### Data set: Fermi velocity and density of states near the Fermi level of crystals of three elements

GPAW was used with PBE+D3 to calculate the Fermi velocity and density of states near the Fermi level of the 10 crystals of three elements tabulated below. The calculations use structures previously relaxed with a different method, PBEsol. Please note that the mean atomic mass is fixed by the formula alone and is not one of the calculated quantities.

\begin{tabular}{lrrr}
\hline
crystal & mean Fermi velocity (×10⁵ m/s) & mean atomic mass (u) & DOS within 0.2 eV of the Fermi level (states/eV per atom) \\
\hline
LiCuO2 (P3m1) & 1.3 & 25.62 & 1.1 \\
CdCuS2 (P3m1) & 3.6 & 60.02 & 0.5 \\
SrZn2Ag (P4/mmm) & 5.2 & 81.56 & 0.5 \\
GePb2C (R3m) & 5.6 & 124.76 & 0.3 \\
TlAuP2 (R3m) & 5.9 & 115.82 & 0.6 \\
Ag2PSe (R-3m) & 7.2 & 81.42 & 0.5 \\
Cu2PSe (R-3m) & 7.2 & 59.26 & 0.5 \\
MgIn2Sb (Cm) & 8.1 & 93.93 & 0.3 \\
CdAuSn2 (P-3m1) & 8.4 & 136.70 & 0.4 \\
Li2AuSn (F-43m) & 11.1 & 82.39 & 0.2 \\
\hline
\end{tabular}

Crystals with a higher Fermi velocity generally have a lower density of states near the Fermi level, although the pattern is not without exceptions. One counter-example is TlAuP2, whose Fermi velocity of 5.9 ×10⁵ m/s is higher than the 3.6 ×10⁵ m/s of CdCuS2. Even so, its density of states near the Fermi level is higher, at 0.6 states/eV per atom compared with 0.5 states/eV per atom. The mean density of states near the Fermi level is 0.7 states/eV per atom for the 3 crystals that contain copper and 0.4 states/eV per atom for those that do not.